The table below lists the mean nearest-neighbour distance and surface energy of 7 films with (11-20) faces, all calculated with PET-OMat-S in UPET.

```
crystal         crystal structure   film  mean nearest-neighbour distance (Å)  surface energy (J/m²)
CaPbTe2(11-20)               R-3m  9.0 Å                                 3.08                   0.36
Si3C(11-20)                   R3m  5.1 Å                                 1.98                   1.08
RbLaO2(11-20)                R-3m  3.8 Å                                 2.33                   0.52
NaYbS2(11-20)                R-3m  5.8 Å                                 2.66                   0.90
LaI(11-20)              NiAs type  8.0 Å                                 3.26                   0.49
TiNbInC(11-20)              P-6m2  7.9 Å                                 2.32                   2.11
MnFeSe2(11-20)              P-3m1  5.7 Å                                 2.39                   0.54
```

LaI(11-20) has the largest mean nearest-neighbour distance in the table at 3.26 Å, and Si3C(11-20) the smallest at 1.98 Å. As a rule, though with exceptions, the mean nearest-neighbour distance is smaller where the surface energy is higher. This does not hold for NaYbS2(11-20) and RbLaO2(11-20), though: the surface energy of NaYbS2(11-20) is higher (0.90 J/m² compared with 0.52 J/m²), yet its mean nearest-neighbour distance is larger than that of RbLaO2(11-20) (2.66 Å compared with 2.33 Å).